We have now calculated the formation energy and elastic constant C11 for 8 crystals of space group F-43m, using MACE-MPA-0 in MACE, and the results are collected in the table.

```
crystal    formation energy (eV/atom)  C11 (GPa)
CuRh2P2I2                     -0.2594       62.0
NiAg2Sn                        0.0496      105.0
LiAgPtSn                      -0.4353       92.8
AgAu2Sn                       -0.0328       70.1
SiCO4                         -1.8353      237.3
InAuPtSn                      -0.1574       98.1
Ag2PtSn                       -0.1359      103.0
TaRhWMo                       -0.0585      328.4
```

At the top end of the formation energy column is NiAg2Sn (0.0496 eV/atom), and at the bottom end is SiCO4 (-1.8353 eV/atom). As far as this table goes, the elastic constant C11 and the formation energy look unrelated. The 5 crystals that contain tin have a mean formation energy of -0.1424 eV/atom, compared with -0.7177 eV/atom for the rest.